### Crystals of space group Cc: calculated effective electron mass, density, band gap and effective hole mass

This table collects PBEsol results for the effective electron mass, density, band gap and effective hole mass of 14 crystals of space group Cc. I performed the calculations with VASP 6.6.1.

```
crystal       electron mass (mₑ)  density (g/cm³)  band gap (eV)  hole mass (mₑ)
Al2Se3                      0.19              3.9          1.827            1.04
Zn4GeS6                     0.27              4.0          1.261            0.52
Sc2Al2GaSb5                 0.70              4.4          0.716            0.38
Cd4SiS6                     0.18              4.5          1.427            1.13
Li2SnTe3                    0.45              4.5          0.985            0.38
AlAgSeS                     0.16              4.6          1.423            0.44
LaScBe2O5                   1.34              4.8          4.237            1.23
Li2HgSiTeSe3                0.11              5.0          0.910            0.59
GaIn2AsP2                   0.05              5.0          0.587            0.13
Cd2PbS3                     0.76              5.4          1.833            1.02
Ga2CdO4                     0.20              5.6          0.989            0.85
InSbSe3                     0.53              5.7          0.650            0.50
ZnInSiN3                    0.23              5.9          1.557            0.81
TaCu3As2I2                  1.28              6.8          0.431            0.56
```

I find the largest effective hole mass for LaScBe2O5 and the smallest for GaIn2AsP2, at 1.23 mₑ and 0.13 mₑ respectively. Crystals with a larger band gap tend to have a larger effective hole mass as well. Compare Li2SnTe3 and TaCu3As2I2. The band gap of Li2SnTe3 is larger (0.985 eV against 0.431 eV), but its effective hole mass is smaller (0.38 mₑ against 0.56 mₑ), contrary to the tendency. The 3 crystals that contain cadmium have a mean effective hole mass of 1.00 mₑ, against 0.60 mₑ for the rest. Li2SnTe3 and Ga2CdO4 have nearly the same band gap (0.985 eV and 0.989 eV) but clearly different effective hole masses (0.38 mₑ and 0.85 mₑ).